We calculated the band gaps of 10 crystals that contain selenium. The method was PBE+D3, and the program was GPAW. The results are in the table. The geometries came from an earlier relaxation with PBEsol. No calculation was needed for the mean atomic mass. The formula fixed it.

```
crystal      structure  mean atomic mass (u)  band gap (eV)
Hg2TeSe            R3m                   152          0.000
Tl8Te2SeC4S        R3m                   128          0.000
Cd2SnTeSe2       P-3m1                   105          0.000
Ga2In2Te3Se       Pmm2                   104          0.000
In2Se3              Cc                    93          1.008
In2Se2S             P1                    84          1.193
Ag2PSe            R-3m                    81          0.000
ZnSe2             Pa-3                    74          0.755
Cu8SeSO2         F-43m                    54          1.228
Zn6SeS5          P-4m2                    53          1.971
```

Mean atomic mass and band gap tended to move in opposite directions. A higher mean atomic mass usually came with a smaller band gap. The tendency failed for In2Se3 and Ag2PSe. In2Se3 had a higher mean atomic mass (93 u against 81 u). But its band gap of 1.008 eV was larger than the 0.000 eV of Ag2PSe. The mean band gap was 0.000 eV for the 4 crystals that contain tellurium. It was 1.026 eV for all other crystals.